I calculated the isotopically pure lattice thermal conductivities at 300 K for 10 crystals of space group I-4m2 with PBEsol, using VASP, and list the results below. Unlike the other columns, the mean atomic mass is fixed by the formula.

\begin{tabular}{lrr}
\hline
crystal & mean atomic mass (u) & lattice thermal conductivity at 300 K, single isotopes (W/(m K)) \\
\hline
AlIn2Sb3 & 103.7 & 9.79 \\
Ga2InSb2As & 95.5 & 9.05 \\
Ga3In2As5 & 81.3 & 14.83 \\
AlIn2As3 & 80.2 & 14.64 \\
AlGa2Sb2P & 73.5 & 16.76 \\
Al2BAs3 & 48.3 & 38.99 \\
Al3SbP2 & 44.1 & 25.55 \\
Al3As2N & 40.8 & 15.79 \\
Al2GaP3 & 36.1 & 40.13 \\
Al2BN3 & 17.8 & 58.93 \\
\hline
\end{tabular}

Crystals with a higher isotopically pure lattice thermal conductivity at 300 K mostly have a lower mean atomic mass. The tendency does not hold for Al2BAs3 and Al3As2N. Although Al2BAs3 has the higher isotopically pure lattice thermal conductivity at 300 K, 38.99 W/(m K) compared with 15.79 W/(m K), its mean atomic mass of 48.3 u is higher than the 40.8 u of Al3As2N. The isotopically pure lattice thermal conductivity at 300 K ranges from 9.05 W/(m K) for Ga2InSb2As to 58.93 W/(m K) for Al2BN3.